**Gap between filled and empty levels and substitution energy of gallium-doped crystals that contain phosphorus from calculation**

For 14 gallium-doped crystals that contain phosphorus, the following table gives the gap between filled and empty levels and substitution energy. These values come from calculations with PBEsol, carried out in VASP.

```
crystal     crystal structure                                                                defect  gap between filled and empty levels (eV)  substitution energy (eV)
NiSi3P4                  Fmm2  Ga-doped, +0.75% biaxial strain in the (110) plane, cell of 32 atoms                                       0.0                     −0.06
B2PN                      R3m                                            Ga-doped, cell of 52 atoms                                       0.0                      4.35
ZnSiAsP                    Cc                                            Ga-doped, cell of 32 atoms                                       0.0                      0.40
Cd2AsP3                    C2                                            Ga-doped, cell of 24 atoms                                       0.0                      0.36
Al2PN                    P3m1  Ga-doped, −0.5% biaxial strain in the (0001) plane, cell of 36 atoms                                       0.0                      1.21
In2AsP                    R3m                                            Ga-doped, cell of 28 atoms                                       0.1                     −0.29
Al2In3As4P                R3m                                            Ga-doped, cell of 30 atoms                                       0.3                      0.28
Al2In5P7                  R3m                                            Ga-doped, cell of 42 atoms                                       1.0                      0.40
Al4As3P                   R3m    Ga-doped, +3% biaxial strain in the (0001) plane, cell of 32 atoms                                       1.0                      0.37
Al3AsP2                  P3m1                                            Ga-doped, cell of 24 atoms                                       1.3                      0.37
Al6As5P                    Cm                                            Ga-doped, cell of 36 atoms                                       1.3                      0.30
Al5In3P8                   Cm                                            Ga-doped, cell of 32 atoms                                       1.4                      0.39
AlInP2                  P-4m2                                            Ga-doped, cell of 32 atoms                                       1.5                      0.40
AlPO4                     I-4                                            Ga-doped, cell of 30 atoms                                       5.5                      3.15
```

Of all the crystals in the table, Ga-doped B2PN has the highest substitution energy, at 4.35 eV, whereas Ga-doped In2AsP has the lowest substitution energy, at −0.29 eV. No clear trend emerges when the gap between filled and empty levels is set against the substitution energy for the crystals listed here. Grouping the table in two, the 7 crystals that contain arsenic reach a mean substitution energy of 0.26 eV, and the other crystals one of 1.41 eV.